**Calculated outward shift of the neighbours, density of states near the Fermi level and maximum shift of a host atom of point defects in crystals that contain barium**

For 18 point defects in crystals that contain barium, the table gives the outward shift of the neighbours, density of states near the Fermi level and maximum shift of a host atom. These are calculated values, obtained with PBEsol in VASP.

| crystal | crystal structure | defect | mean outward shift of neighbours (Å) | DOS within 0.4 eV of the Fermi level (states/eV per atom) | max. shift of a host atom (Å) |
|---|---|---|---|---|---|
| Ba2Ag2CS | P-6m2 | Ba vacancy, cell of 23 atoms | −0.3 | 0.37 | 0.794 |
| BaCd2Sb2 | P-3m1 | Sb vacancy, cell of 29 atoms | −0.3 | 0.14 | 0.639 |
| BaLaAl2Si2 | P6/mmm | Al vacancy, cell of 35 atoms | −0.2 | 0.62 | 0.176 |
| BaRu2P2 | I4/mmm | Ru vacancy, cell of 24 atoms | −0.1 | 0.43 | 0.105 |
| BaAu2 | P6/mmm | Au vacancy, cell of 35 atoms | −0.1 | 0.34 | 0.075 |
| Ba2LaTaCu2O8 | P4/mmm | Ta-on-Cu antisite, cell of 28 atoms | −0.1 | 0.12 | 0.254 |
| BaNi2P4 | I4/mmm | Ba vacancy, cell of 27 atoms | 0.0 | 0.43 | 0.093 |
| Ba2BiSb2 | Immm | Ba vacancy, cell of 24 atoms | 0.0 | 0.46 | 0.116 |
| Ba2HfNbO6 | P4/mmm | O vacancy (next to 1 Hf and 1 Nb), cell of 29 atoms | 0.0 | 0.26 | 0.043 |
| BaMoO3 | cubic perovskite | O vacancy, cell of 39 atoms | 0.0 | 0.41 | 0.034 |
| BaPd2 | cubic Laves | Pd vacancy, cell of 23 atoms | 0.0 | 0.28 | 0.048 |
| Ba2TiNbO6 | P4/mmm | O vacancy (next to 2 Nb), cell of 29 atoms | 0.0 | 0.32 | 0.047 |
| BaZn2As2 | I4/mmm | As-on-Zn antisite, cell of 25 atoms | 0.1 | 0.16 | 0.079 |
| Ba2ZrNbO6 | P4/mmm | Ba vacancy, cell of 29 atoms | 0.1 | 0.09 | 0.162 |
| BaIn2SiGe | I4mm | Ba-on-In antisite, cell of 25 atoms | 0.1 | 0.42 | 0.220 |
| Ba2LaTlCu2O7 | Pmm2 | O vacancy (site 4 of 4), cell of 25 atoms | 0.1 | 0.21 | 0.647 |
| Ba2N | R-3m | N vacancy, cell of 35 atoms | 0.2 | 0.66 | 0.162 |
| BaAlAgH6 | F-43m | Al vacancy, cell of 35 atoms | 0.3 | 0.14 | 0.336 |

At 0.66 states/eV per atom, the N vacancy in Ba2N tops the table in density of states near the Fermi level, while the Ba vacancy in Ba2ZrNbO6 sits at the bottom with 0.09 states/eV per atom. Within this table, the density of states near the Fermi level and the maximum shift of a host atom look unrelated.